## Crystals that contain zinc and their calculated density and volume per atom

Calculations with PBE in VASP give the density and volume per atom for the 9 crystals that contain zinc in the table below. The mean atomic mass is not a result of the calculations. It follows directly from the formula of each crystal.

| crystal | structure | density (g/cm³) | volume per atom (Å³) | mean atomic mass (u) |
|---|---|---|---|---|
| MgZn3O4 | P-43m | 4.8 | 12.32 | 36 |
| ZnSnN2 | Pmc2_1 | 6.3 | 13.91 | 53 |
| Mg2ZnO3 | P-4m2 | 4.0 | 11.35 | 27 |
| Zn2Pb | P-3m1 | 8.4 | 22.31 | 113 |
| Zn5BiO | P4 | 7.0 | 18.79 | 79 |
| ZnRe | CsCl type | 14.8 | 14.10 | 126 |
| Mg2ZnTe3 | P6_3mc | 4.2 | 32.84 | 83 |
| Zn2Be3Se5 | C2 | 4.7 | 19.73 | 55 |
| MgZn2TeSe2 | P-3m1 | 5.6 | 21.85 | 73 |

The density is highest for ZnRe, at 14.8 g/cm³, and lowest for Mg2ZnO3, at 4.0 g/cm³. If we compare two crystals, the one with the higher mean atomic mass will in most cases also have the higher density. Mg2ZnTe3 and ZnSnN2 go against the tendency. Although the mean atomic mass of Mg2ZnTe3 is higher (83 u versus 53 u), its density is lower than that of ZnSnN2 (4.2 g/cm³ versus 6.3 g/cm³). Density is mean atomic mass over volume per atom. In Mg2ZnTe3 the atoms are heavier than in ZnSnN2, but they are also spread out more, 32.84 Å³ versus 13.91 Å³ per atom, and that is what makes Mg2ZnTe3 the less dense crystal. Averaged over the 4 crystals that contain magnesium, the density is 4.7 g/cm³, compared with 8.2 g/cm³ for the remaining crystals.